**Distance to the site's neighbours and substitution energy across point defects in crystals that contain germanium**

Here we have 14 point defects in crystals that contain germanium, and for each one the table lists the distance to the site's neighbours and substitution energy, all calculated with r2SCAN in the unnamed plane-wave code.

```
crystal,crystal structure,defect,mean distance to neighbours (Å),substitution energy (eV)
Co3PdSi3Ge,R3,"Sb-doped, cell of 32 atoms",2.7136,1.5
MgGeAs2,I-42d,"P-doped, cell of 32 atoms",2.4144,1.4
ZnAg2GeTe4,I-4,"Bi-doped, cell of 32 atoms",2.7691,1.4
Si3Ge4Sn,P-43m,"Sb-doped, cell of 32 atoms",2.6191,0.7
MgGa2GeN4,I-4,"Sc-doped, cell of 40 atoms",2.0535,-1.9
Si2GeC,P3m1,"N-doped, cell of 48 atoms",2.0732,-0.4
Ta2W2Si7Ge,Cm,"Al-doped, cell of 48 atoms",2.6707,-0.1
Si3GeSn2N8,Pm,"In-doped, cell of 28 atoms",2.0536,1.6
Si9Ge5,R3m,"As-doped, cell of 42 atoms",2.4498,0.7
Si3Ge2SnN8,Pm,"Al-doped, cell of 42 atoms",1.8933,0.7
GeTe,R3m,"Be-doped, cell of 32 atoms",3.0534,-0.1
IrGe4,P3_121,"As-doped, cell of 30 atoms",2.5593,-0.2
ZnGeSb2,I-42d,"Te-doped, cell of 32 atoms",2.7367,0.3
Si3GeO8,C2,"Ga-doped, cell of 48 atoms",1.8106,6.2
```

Knowing the substitution energy of one of these crystals wouldn't let us guess its distance to the site's neighbours with any confidence. Averaging the distance to the site's neighbours over the 3 crystals that contain nitrogen gives 2.0001 Å. Over the others it gives 2.5336 Å. Here we treat the defects as neutral, and the energies assume atoms are exchanged with the pure elements.